For this table we took 6 crystals that contain titanium and ran PBEsol calculations in VASP to get their density of states near the Fermi level and formation energy. The mean atomic mass in the table was not a calculated result. It followed directly from the formula.

```
crystal             mean atomic mass (u)  DOS within 0.2 eV of the Fermi level (states/eV per atom)  formation energy (eV/atom)
Ti4CN3 (P-3m1)                     30.69                                                        0.3                      −1.620
TiTaPb2O6 (I4/m)                   73.92                                                        0.3                      −2.305
HfTiCrN3 (I4mm)                    53.40                                                        0.4                      −1.489
Zr2Ti3N5 (Immm)                    39.61                                                        0.4                      −1.905
LaTi2S4I (P4/mmm)                  61.22                                                        0.6                      −1.436
Ti3Au (Cu3Au type)                 85.14                                                        1.6                      −0.273
```

As a tendency rather than a strict rule, the crystals with the higher formation energies also had the higher densities of states near the Fermi level. An exception we marked was Ti4CN3. Its formation energy of −1.620 eV/atom was higher than the −1.905 eV/atom of Zr2Ti3N5, but its density of states near the Fermi level of 0.3 states/eV per atom came out lower than the 0.4 states/eV per atom of Zr2Ti3N5. The highest formation energy in the table belonged to Ti3Au (−0.273 eV/atom), and the lowest formation energy belonged to TiTaPb2O6 (−2.305 eV/atom).